### Table of ionisation energy, electron affinity and minimum direct gap for films with (110) faces

Calculations with rSCAN in VASP give the ionisation energy, electron affinity and minimum direct gap of the 12 films with (110) faces shown in the table. Before the calculations, each structure was relaxed using PBEsol.

```
crystal        crystal structure                     film  ionisation energy (eV)  electron affinity (eV)  minimum direct gap (eV)
C(110)                   diamond         22.7 Å, H-capped                   3.034                    0.71                      2.3
Sc2Al5N7(110)                  –  11 Å, Sc at the surface                   3.621                    1.79                      2.0
GaAlN2(110)               P4/mmm                   10.4 Å                   4.515                    3.33                      2.0
KHS(110)                  Pmc2_1                    4.1 Å                   4.520                    1.01                      3.5
CsI(110)               CsCl type                    9.6 Å                   5.163                    1.18                      4.0
SiC(110)             zinc blende          9.2 Å, H-capped                   5.354                    2.93                      2.4
ZnSiAs2(110)               I-42d                    7.9 Å                   5.365                    4.63                      1.0
AgCl(110)              rock salt                    9.6 Å                   5.691                    4.33                      1.4
ZrO2(110)               I4_1/amd                    7.1 Å                   6.202                    2.41                      3.8
BN(110)              zinc blende                    7.6 Å                   6.897                    3.86                      3.7
V2Cd2O7(110)                C2/m                   10.9 Å                   7.577                    4.61                      3.1
SiO2(110)                  I-42d                    8.8 Å                   8.575                    4.35                      4.3
```

Of all entries, SiO2(110) has the highest ionisation energy (8.575 eV) and C(110) the lowest (3.034 eV). A larger electron affinity mostly goes with a higher ionisation energy in this table. The trend does not hold for every pair. ZnSiAs2(110) has the larger electron affinity (4.63 eV against 3.86 eV), yet its ionisation energy is lower than that of BN(110) (5.365 eV against 6.897 eV). AgCl(110) and SiO2(110) have nearly the same electron affinity, 4.33 eV and 4.35 eV, but clearly different ionisation energies: 5.691 eV and 8.575 eV. Split the table into the 3 crystals that contain oxygen and the rest. The mean ionisation energy is 7.451 eV for the first group and 4.907 eV for the second.